The following mean nearest-neighbour distance and band gap values were obtained from VASP 6.6.1 calculations with rev-vdW-DF2. The set comprised 8 crystals of space group Aem2.

| crystal | mean nearest-neighbour distance (Å) | band gap (eV) |
|---|---|---|
| As5P | 2.4536 | 0.000 |
| GaBAs2 | 2.0640 | 0.000 |
| MgSnO2 | 2.0626 | 1.161 |
| Ge2NF | 2.0039 | 0.484 |
| GeSnO2 | 1.9875 | 1.521 |
| InBN2 | 1.6155 | 0.936 |
| GaBN2 | 1.5569 | 2.568 |
| AlBN2 | 1.5527 | 2.256 |

Crystals with a larger mean nearest-neighbour distance generally had a smaller band gap. Against the tendency, MgSnO2 shows a larger mean nearest-neighbour distance than Ge2NF (2.0626 Å vs. 2.0039 Å), while its band gap is larger (1.161 eV vs. 0.484 eV). A pair with almost equal mean nearest-neighbour distance but distinct band gap was Ge2NF and GeSnO2: 2.0039 Å and 1.9875 Å, against 0.484 eV and 1.521 eV.